### Computed density and bulk modulus across crystals of space group I4/mmm

The table below lists the density and bulk modulus of 6 crystals of space group I4/mmm, all calculated with r2SCAN in GPAW.

| crystal | density (g/cm³) | bulk modulus (GPa) |
|---|---|---|
| Al2Cu | 4.56 | 111.1 |
| NbGe2 | 8.14 | 153.2 |
| Li2NiH4 | 2.17 | 34.0 |
| Au | 18.18 | 154.2 |
| BaCu2Se2 | 6.48 | 61.6 |
| AlIn3 | 6.48 | 47.4 |

Au has the highest bulk modulus in the table at 154.2 GPa, while Li2NiH4 has the lowest at 34.0 GPa. On the whole, a higher density goes along with a higher bulk modulus in this set. This does not hold for AlIn3 and Al2Cu: the density of AlIn3 is higher (6.48 g/cm³ compared with 4.56 g/cm³), but its bulk modulus is lower, 47.4 GPa against 111.1 GPa.